This table covers 12 point defects in crystals that contain aluminium. Their distance to the site's neighbours and change in volume per atom were obtained from calculations with PET-OMat-S in UPET 0.3.1.

| crystal | crystal structure | defect | mean distance to neighbours (Å) | change in volume (%) |
|---|---|---|---|---|
| AlGa3In2N6 | P3m1 | 4.17% Ge | 2.3033 | 3.54 |
| Al3Cu2 | P-3m1 | Au-doped, cell of 30 atoms | 2.7205 | 1.88 |
| Al3Cu | P-3m1 | Cd-doped, cell of 36 atoms | 2.8662 | 1.57 |
| AlP | zinc blende | Cd-doped, cell of 54 atoms | 2.5242 | 1.00 |
| AlFe3 | Fm-3m | Ru-doped, cell of 32 atoms | 2.5358 | 0.94 |
| InAlN2 | P3m1 | Ge-doped, cell of 36 atoms | 1.9673 | 0.93 |
| Al3Ga3PN5 | P3m1 | C-doped, cell of 36 atoms | 1.9483 | 0.61 |
| AlBi3O6 | R3 | Pb-doped, cell of 30 atoms | 2.6165 | 0.54 |
| Nb4AlC3 | P6_3/mmc | 16.7% Ga | 3.0220 | −0.06 |
| V3Al | Pm-3n | 12.5% Ga | 2.6892 | −0.17 |
| Cr2AlC | P6_3/mmc | 25% Ni | 1.9856 | −0.31 |
| SrAl4 | I4/mmm | Na-doped, cell of 25 atoms | 3.4849 | −0.74 |

In these crystals, the distance to the site's neighbours and the change in volume per atom do not appear to be related in any clear way. Of all entries, the largest change in volume per atom belongs to AlGa3In2N6 with 4.17% Ge (3.54 %) and the smallest change in volume per atom to Na-doped SrAl4 (−0.74 %).